Maximum zone-centre phonon frequency without LO shift, minimum optical phonon frequency and density of states near the Fermi level of crystals that contain strontium

For 8 crystals that contain strontium, maximum zone-centre phonon frequency without LO shift, minimum optical phonon frequency and density of states near the Fermi level were calculated with PBE using SIESTA 5.4.2 and are tabulated below.

```
crystal             max. phonon at Γ, no LO shift (cm⁻¹)  min. optical phonon at Γ (cm⁻¹)  DOS within 0.2 eV of the Fermi level (states/eV per atom)
Sr2TiNbO6 (I4/m)                                     751                             27.6                                                       0.22
Sr2NbBiO6 (P4/mmm)                                   748                           -231.2                                                       0.12
SrP2 (I4/mmm)                                        577                            129.8                                                       0.58
SrMgCuP2 (P3m1)                                      365                            107.0                                                       0.49
SrLi2Ga2 (I4/mmm)                                    337                             67.7                                                       0.32
SrMgCuAs2 (P3m1)                                     309                             86.2                                                       0.48
SrPtAs (P6_3/mmc)                                    209                             52.2                                                       0.70
Ba4Sr (I4/m)                                          96                             62.0                                                       0.92
```

At 0.92 states/eV per atom, the density of states near the Fermi level of Ba4Sr is the highest density of states near the Fermi level in the table. At 0.12 states/eV per atom, that of Sr2NbBiO6 is the lowest density of states near the Fermi level. Crystals with a higher maximum zone-centre phonon frequency without LO shift mostly have a lower density of states near the Fermi level. The trend does not hold for SrP2 and SrLi2Ga2. SrP2 has the higher maximum zone-centre phonon frequency without LO shift, 577 cm⁻¹ against 337 cm⁻¹, but its density of states near the Fermi level is higher, 0.58 states/eV per atom against 0.32 states/eV per atom. In the table, a negative value stands for an imaginary frequency. Such a frequency shows that the structure is unstable in the given form.